The table lists elastic constant C44, longitudinal speed of sound, density and transverse speed of sound for 16 crystals of space group P3m1, calculated with SevenNet-0 in SevenNet.

| crystal | C44 (GPa) | longitudinal speed of sound (km/s) | density (g/cm³) | transverse speed of sound (km/s) |
|---|---|---|---|---|
| HgCdSe2 | 9.47 | 2.97 | 6.418 | 1.3 |
| ZnInNiSb | 13.53 | 3.35 | 7.624 | 1.3 |
| Sn2PbTe2Se | 13.18 | 2.89 | 6.731 | 1.4 |
| AlCuAg | 23.83 | 4.30 | 7.228 | 1.7 |
| FeNiPt | 28.87 | 4.41 | 13.364 | 1.7 |
| Zr3Ni2PdSi3 | 35.77 | 5.20 | 6.045 | 1.8 |
| Zr3Ni2RuSi3 | 39.64 | 5.25 | 6.129 | 2.0 |
| Zn3TeS2 | 17.91 | 4.35 | 4.633 | 2.1 |
| MnFe2Pt | 32.09 | 4.31 | 11.685 | 2.1 |
| Al3Sb2As | 18.51 | 4.51 | 3.971 | 2.3 |
| Ta2WCN2 | 80.76 | 5.19 | 14.775 | 2.7 |
| AlGa2P3 | 25.61 | 5.73 | 3.439 | 2.9 |
| MnCo2Ni | 77.31 | 6.24 | 9.079 | 3.0 |
| Zr4Hf2P5C | 99.78 | 5.68 | 7.071 | 3.1 |
| MnFe2Ni | 96.32 | 6.72 | 8.737 | 3.6 |
| Al2InB3N6 | 71.67 | 8.22 | 4.402 | 4.2 |

The highest elastic constant C44 in the table belongs to Zr4Hf2P5C (99.78 GPa), the lowest to HgCdSe2 (9.47 GPa). The data show a tendency for elastic constant C44 to increase with longitudinal speed of sound: entries with a higher longitudinal speed of sound mostly have a higher elastic constant C44. AlGa2P3 and Ta2WCN2 do not follow this tendency. AlGa2P3 has the higher longitudinal speed of sound (5.73 km/s against 5.19 km/s), but its elastic constant C44 is lower (25.61 GPa against 80.76 GPa). The comparison of Al2InB3N6 with Zr4Hf2P5C runs against the tendency too: longitudinal speed of sound is 8.22 km/s for Al2InB3N6 and 5.68 km/s for Zr4Hf2P5C, so Al2InB3N6 has the higher longitudinal speed of sound, but elastic constant C44 is 71.67 GPa for Al2InB3N6 and 99.78 GPa for Zr4Hf2P5C, which makes it lower for Al2InB3N6. The longitudinal speed of sound of Zr3Ni2RuSi3 (5.25 km/s) is close to that of Ta2WCN2 (5.19 km/s), while their elastic constants C44 are 39.64 GPa and 80.76 GPa. Separating the 3 crystals that contain manganese from the others gives mean elastic constants C44 of 68.57 GPa and 36.81 GPa, respectively.